All 12 crystals of space group P6_3/mmc in the table were calculated in UPET 0.3.1 with PET-OMAD-S, and the density and volume per atom given are the resulting values.

<table>
<tr><th>crystal</th><th>density (g/cm³)</th><th>volume per atom (Å³)</th></tr>
<tr><td>InNi2</td><td>9.55</td><td>13.46</td></tr>
<tr><td>LiGaSb</td><td>5.43</td><td>20.23</td></tr>
<tr><td>Mg3Cd</td><td>3.64</td><td>21.15</td></tr>
<tr><td>ZnAg3</td><td>10.17</td><td>15.88</td></tr>
<tr><td>WB2</td><td>12.13</td><td>9.38</td></tr>
<tr><td>BaTl2</td><td>9.08</td><td>33.30</td></tr>
<tr><td>Hf3B2</td><td>11.13</td><td>16.62</td></tr>
<tr><td>NaLiTe2</td><td>4.34</td><td>27.27</td></tr>
<tr><td>AlCuSe2</td><td>4.78</td><td>21.60</td></tr>
<tr><td>LiAuSn</td><td>9.49</td><td>18.82</td></tr>
<tr><td>ZnSn3</td><td>7.34</td><td>23.84</td></tr>
<tr><td>ZnWN2</td><td>11.75</td><td>9.80</td></tr>
</table>

On the whole, crystals with a larger volume per atom have a lower density, though the trend is not strict. One exception is BaTl2 against Mg3Cd: BaTl2 has the larger volume per atom (33.30 Å³ against 21.15 Å³), yet its density is higher, at 9.08 g/cm³ compared with 3.64 g/cm³. The atoms of BaTl2 take up more room than those of Mg3Cd, yet BaTl2 is denser. The reason is the mean atomic mass, which is 182.0 u for BaTl2 and 46.3 u for Mg3Cd.